For 8 crystals that contain selenium I calculated the density, band gap and mean nearest-neighbour distance with LDA+U, using VASP 6.6.1, and collected the results below. Mean atomic mass is listed for reference. It follows from the formula.

| crystal | structure | density (g/cm³) | band gap (eV) | mean atomic mass (u) | mean nearest-neighbour distance (Å) |
|---|---|---|---|---|---|
| CdCuAgSnSe4 | I-4 | 6.02 | 0.00 | 89.8 | 2.44 |
| FeSe2 | Pnnm | 7.46 | 0.90 | 71.3 | 2.33 |
| Cu2WSe2S2 | Fmm2 | 6.03 | 1.15 | 76.1 | 2.27 |
| CuAgHgSnSe4 | I-4 | 6.71 | 0.00 | 100.8 | 2.44 |
| LiTiSe2 | P-3m1 | 5.03 | 0.00 | 53.2 | 2.59 |
| HgCdSe2 | Cm | 7.04 | 0.00 | 117.7 | 2.62 |
| Al2CuAsSe2 | I-4m2 | 4.54 | 1.07 | 58.4 | 2.39 |
| Sc2Ti2Se7 | C2/m | 4.29 | 0.40 | 67.1 | 2.47 |

On the whole, band gap goes down as mean nearest-neighbour distance goes up: where the mean nearest-neighbour distance is larger, the band gap tends to be smaller. Compare Sc2Ti2Se7 and CdCuAgSnSe4: Sc2Ti2Se7 has a mean nearest-neighbour distance of 2.47 Å and CdCuAgSnSe4 one of 2.44 Å, so Sc2Ti2Se7 has the larger mean nearest-neighbour distance. Its band gap is larger, though: 0.40 eV for Sc2Ti2Se7, 0.00 eV for CdCuAgSnSe4.